Using SIESTA at the AM05 level, we calculated the density, volume per atom and elastic constant C11 of 9 crystals that contain bromine. The values are listed below.

```
crystal,structure,density (g/cm³),volume per atom (Å³),C11 (GPa)
CuBr,zinc blende,5.3,22.655,56.85
KLaBrN,R3m,4.5,25.309,82.91
RbAu3PBr,P3m1,7.7,28.421,47.73
AgBr,zinc blende,5.2,30.264,34.70
Rb2Au6P2IBr,P3m1,7.4,30.419,43.86
NaCaLaBr6,P312,3.8,33.028,34.02
KGeI2Br,P4/mmm,3.9,37.910,49.46
CsBr,CsCl type,4.4,40.011,30.81
KBaI2Br,P4/mmm,3.1,55.154,32.97
```

KLaBrN has the highest elastic constant C11 in the table, at 82.91 GPa, whereas the lowest elastic constant C11 belongs to CsBr, at 30.81 GPa. As the elastic constant C11 becomes higher, the volume per atom mostly becomes smaller, with some exceptions. KGeI2Br and AgBr go against this tendency. The elastic constant C11 is higher for KGeI2Br (49.46 GPa) than for AgBr (34.70 GPa), whereas the volume per atom of KGeI2Br, 37.910 Å³, is larger than that of AgBr, 30.264 Å³.